**The maximum zone-centre phonon frequency without LO shift and Poisson's ratio of crystals of space group P-6m2**

The 6 crystals of space group P-6m2 in the following table are characterised by their maximum zone-centre phonon frequency without LO shift and Poisson's ratio, each value being the result of a calculation with PET-OMAD-S in UPET 0.3.1.

```
crystal  max. phonon at Γ, no LO shift (cm⁻¹)  Poisson's ratio
Sc3Hf                                   174.4             0.28
CuRh3                                   252.7             0.30
Zr4AlGe                                 305.5             0.28
Ti2NCl                                  484.3             0.19
ZrAlWC                                  644.2             0.24
VWC2                                    780.8             0.32
```

The Poisson's ratios range from 0.19 for Ti2NCl up to 0.32 for VWC2. If one sets the maximum zone-centre phonon frequency without LO shift against the Poisson's ratio, no consistent pattern emerges for these crystals.